# Crystals of three elements: calculated longitudinal speed of sound and volume per atom

Using UPET at the PET-OMAD-S level, the longitudinal speed of sound and volume per atom were computed for 10 crystals of three elements, and the table below reports them.

| crystal | longitudinal speed of sound (km/s) | volume per atom (Å³) |
|---|---|---|
| GaBN2 (P3m1) | 8.9 | 8.6 |
| Sc6GaN7 (R-3m) | 8.7 | 10.9 |
| Zr5CN4 (C2/m) | 7.6 | 12.0 |
| HfNb2Si6 (C222) | 6.7 | 14.8 |
| AgAuPt2 (C2/m) | 3.8 | 15.8 |
| Nb6IrSn (Pm-3) | 5.1 | 17.4 |
| GaInS3 (R32) | 5.1 | 20.0 |
| Zr2GaSb (Amm2) | 4.7 | 20.5 |
| Y3Mg2Zn (P-3m1) | 4.3 | 24.8 |
| Sr3SnTe4 (Pm-3m) | 3.5 | 34.8 |

Of the crystals in the table, Sr3SnTe4 has the largest volume per atom, at 34.8 Å³, and GaBN2 the smallest volume per atom, at 8.6 Å³. Comparing the columns shows that a smaller volume per atom mostly accompanies a higher longitudinal speed of sound, even if the pattern has exceptions. Not every pair fits the tendency. The longitudinal speed of sound of GaInS3 (5.1 km/s) is higher than that of AgAuPt2 (3.8 km/s), but the volume per atom of GaInS3, 20.0 Å³, is larger than the 15.8 Å³ found for AgAuPt2. For the 3 entries that contain nitrogen, the volume per atom averages 10.5 Å³, compared with 21.2 Å³ for all other entries.